**Calculated formation energy, effective electron mass, band gap and mean nearest-neighbour distance of crystals that contain chlorine**

Using VASP and r2SCAN+rVV10, we calculated the formation energy, effective electron mass, band gap and mean nearest-neighbour distance for 11 crystals that contain chlorine, and the table shows the results.

| crystal | formation energy (eV/atom) | electron mass (mₑ) | band gap (eV) | mean nearest-neighbour distance (Å) |
|---|---|---|---|---|
| NbTl3P2Cl2 (Fmm2) | −0.5152 | 0.672 | 1.09 | 2.592 |
| MoCl6 (Im-3m) | −0.9240 | 2.350 | 1.49 | 2.291 |
| NiIClO8 (R3) | −0.2828 | 0.771 | 2.12 | 1.643 |
| HgCl (I4/mmm) | −0.7119 | 0.587 | 2.58 | 2.465 |
| GeICl (Pnma) | −0.7412 | 0.432 | 2.73 | 2.502 |
| Zn3Bi2S2Cl8 (C2/m) | −1.0982 | 0.761 | 3.00 | 2.539 |
| LiAgCl2 (R-3m) | −1.3636 | 0.405 | 3.06 | 2.613 |
| Na2CaH2Cl2 (P4/mmm) | −1.2894 | 0.627 | 3.13 | 2.517 |
| Hg3Bi2S2Cl8 (C2/m) | −0.9290 | 1.454 | 3.37 | 2.591 |
| Rb2CaH2Cl2 (P4/mmm) | −1.4777 | 0.898 | 4.17 | 2.676 |
| Cs2CaH2Cl2 (P4/mmm) | −1.4925 | 1.189 | 4.22 | 2.749 |

The formation energy generally moves against the band gap. Crystals with a larger band gap mostly show a lower formation energy, even if not all of them do. Compare HgCl with MoCl6. HgCl has a larger band gap, 2.58 eV against 1.49 eV, and still its formation energy, at −0.7119 eV/atom, is higher than that of MoCl6, at −0.9240 eV/atom. Split the table in two. The 3 crystals that contain calcium average 3.84 eV in band gap, the others 2.43 eV.